**Computed formation energy and density of crystals that contain gallium**

This table collects calculated values of formation energy and density for 8 crystals that contain gallium. The calculations used PET-OMat-S+D3(BJ) as implemented in UPET.

```
crystal	structure	formation energy (eV/atom)	density (g/cm³)
Sc4GaInN6	C2/m	-1.397	5.5
ScGaS3	P3m1	-1.396	3.4
Ga3AlN4	P3m1	-0.847	5.4
AlGa2In3Se4S2	Cm	-0.581	4.8
Ga4TeSeS2	P3m1	-0.530	4.7
ScGaIn2N4	R3m	-0.480	7.2
AlGaSbAs	Pm	-0.177	4.7
Al6GaSb7	I-4m2	-0.061	4.4
```

The formation energy does not follow the density in any evident way.